A table of maximum zone-centre phonon frequency without LO shift, minimum optical phonon frequency and minimum direct gap for crystals that contain bismuth

Below you will find 14 crystals that contain bismuth, together with their maximum zone-centre phonon frequency without LO shift, minimum optical phonon frequency and minimum direct gap. These numbers were calculated using the unnamed code and HSE06.

| crystal | max. phonon at Γ, no LO shift (cm⁻¹) | min. optical phonon at Γ (cm⁻¹) | minimum direct gap (eV) |
|---|---|---|---|
| MgBi2O6 (C2/m) | 714.04 | -149.4 | 1.579 |
| Ba2TaBiO6 (Fm-3m) | 820.56 | -130.2 | 3.707 |
| CuBiS2 (I-42d) | 280.33 | -59.9 | 1.508 |
| Bi4TeSO4 (Cmmm) | 477.97 | -59.6 | 1.825 |
| CuBiO2 (R-3m) | 626.19 | -49.0 | 2.993 |
| Sr2ScBiO6 (R-3) | 732.49 | -31.1 | 3.966 |
| Bi2SO2 (Pnnm) | 564.51 | 17.1 | 2.103 |
| InBi2BrO4 (P4/mmm) | 566.16 | 28.4 | 3.131 |
| ZnBiAsSe (R3m) | 230.56 | 29.8 | 0.635 |
| NbBiO4 (P2/c) | 760.81 | 46.0 | 3.345 |
| BiFeO3 (R3c) | 674.71 | 76.4 | 3.567 |
| Ca2ScBiO6 (R-3) | 713.96 | 81.2 | 4.275 |
| SrBi2O6 (P-31m) | 598.03 | 88.2 | 3.055 |
| SrBiAsO6 (P312) | 683.01 | 119.3 | 3.497 |

The maximum zone-centre phonon frequency without LO shift ranges from 230.56 cm⁻¹ for ZnBiAsSe up to 820.56 cm⁻¹ for Ba2TaBiO6. The maximum zone-centre phonon frequency without LO shift and the minimum direct gap tend to rise together in this table, although not without exception. Compared with InBi2BrO4, MgBi2O6 has the higher maximum zone-centre phonon frequency without LO shift (714.04 cm⁻¹ against 566.16 cm⁻¹), yet its minimum direct gap of 1.579 eV is smaller than the 3.131 eV of InBi2BrO4. MgBi2O6 and Ca2ScBiO6 have nearly the same maximum zone-centre phonon frequency without LO shift (714.04 cm⁻¹ and 713.96 cm⁻¹), but their minimum direct gap differs clearly: 1.579 eV against 4.275 eV. The mean maximum zone-centre phonon frequency without LO shift is 440.94 cm⁻¹ for the 3 crystals that contain sulfur, and 647.32 cm⁻¹ for those that do not. When a phonon frequency in this table is negative, it should be read as imaginary. A beginner can take this as a simple rule: an imaginary frequency means the structure is not stable in the form shown.